Below are the Fermi velocities of 11 crystals of two elements. They were calculated with PBE. The program was Elk. The geometries come from an earlier relaxation with r2SCAN, a separate method. The formula of each crystal gives its mean atomic mass. No calculation is involved in that value.

| crystal | structure | mean atomic mass (u) | mean Fermi velocity (×10⁵ m/s) |
|---|---|---|---|
| Pt3Sn | Cu3Au type | 176 | 3.103 |
| VB | Cmcm | 31 | 3.918 |
| NbAg | P4/nmm | 100 | 4.007 |
| CdSe | rock salt | 96 | 4.156 |
| TaC | P6_3/mmc | 96 | 5.986 |
| NaPb | R-3m | 115 | 7.614 |
| Al2Sn | antifluorite | 58 | 7.933 |
| NbN | rock salt | 53 | 8.210 |
| InAg | P3m1 | 111 | 9.295 |
| Ag2Sn | antifluorite | 111 | 11.101 |
| InCu | R-3m | 89 | 11.991 |

The highest Fermi velocity belongs to InCu. The lowest Fermi velocity belongs to Pt3Sn. In this table, the Fermi velocity and the mean atomic mass show no clear relation.